Energy above the bulk and layer spacing of sheets that contain hafnium

This table gives calculated values of the energy above the bulk and layer spacing for 9 sheets that contain hafnium. The calculations used SevenNet-l3i5+D3(BJ) as implemented in SevenNet.

| crystal | form | energy above the bulk (J/m²) | layer spacing (Å) |
|---|---|---|---|
| ZrHf2S6 | 2 layers | 0.399 | 5.796 |
| ZrHf2Se6 | 3 layers | 0.449 | 6.141 |
| ZrHfSe2S2 | 2 layers | 0.438 | 5.978 |
| HfS2 | 2 layers | 0.400 | 5.796 |
| HfO2 | 2 layers | 0.379 | 4.601 |
| Zr2Hf3S10 | 2 layers | 0.401 | 5.794 |
| ZrHfS4 | 2 layers | 0.401 | 5.795 |
| HfSe2 | 2 layers | 0.441 | 6.159 |
| ZrHf3S8 | 2 layers | 0.399 | 5.796 |

Of the crystals in the table, HfSe2 has the largest layer spacing at 6.159 Å, and HfO2 has the smallest, at 4.601 Å. Crystals with a higher energy above the bulk tend to have a larger layer spacing as well.

Zr2Hf3S10 and ZrHf2S6 go against this tendency. The energy above the bulk of Zr2Hf3S10 is higher (0.401 J/m² against 0.399 J/m²), while its layer spacing is smaller: 5.794 Å against 5.796 Å. ZrHfS4 is another exception: it has the higher energy above the bulk (0.401 J/m² against 0.399 J/m² for ZrHf3S8), yet its layer spacing is smaller, at 5.795 Å compared with 5.796 Å. On average, the layer spacing is 6.093 Å for the 3 crystals that contain selenium and 5.596 Å for the rest.